Calculated values only: mean nearest-neighbour distance, basal-plane lattice thermal conductivity at 300 K and density of 10 crystals that contain gallium, obtained with VASP at the r2SCAN level.

| crystal | structure | mean nearest-neighbour distance (Å) | basal-plane lattice thermal conductivity at 300 K (W/(m K)) | density (g/cm³) |
|---|---|---|---|---|
| Al5GaSb6 | P-4m2 | 2.67 | 44.90 | 4.4 |
| AlGaBi2 | R3m | 2.75 | 18.46 | 6.6 |
| AlGaAg2O4 | P-3m1 | 1.99 | 28.72 | 6.8 |
| GaIn2SbAs2 | I-4m2 | 2.61 | 11.28 | 5.5 |
| GaAlAs2 | P-4m2 | 2.46 | 45.87 | 4.5 |
| Ga2AsP | P-4m2 | 2.39 | 46.30 | 4.7 |
| Al5GaAs6 | P-4m2 | 2.46 | 56.19 | 4.0 |
| ScAl2Ga3N6 | P-4m2 | 1.94 | 84.81 | 4.7 |
| GaSiP | R3m | 2.33 | 63.31 | 3.5 |
| AlGaSbAs | R3m | 2.51 | 27.49 | 4.7 |

Crystals with a higher basal-plane lattice thermal conductivity at 300 K mostly have a smaller mean nearest-neighbour distance, though not in every case. Compare Al5GaAs6 with AlGaAg2O4. The basal-plane lattice thermal conductivity at 300 K of Al5GaAs6 is 56.19 W/(m K), that of AlGaAg2O4 28.72 W/(m K), and yet the mean nearest-neighbour distance of Al5GaAs6 (2.46 Å) is larger than that of AlGaAg2O4 (1.99 Å). Here too the tendency breaks down. With 44.90 W/(m K), Al5GaSb6 has a higher basal-plane lattice thermal conductivity at 300 K than AlGaSbAs (27.49 W/(m K)). Its mean nearest-neighbour distance of 2.67 Å is nonetheless larger than the 2.51 Å found for AlGaSbAs. Averaged over the 3 crystals that contain antimony, the basal-plane lattice thermal conductivity at 300 K is 27.89 W/(m K), against 49.09 W/(m K) for the rest.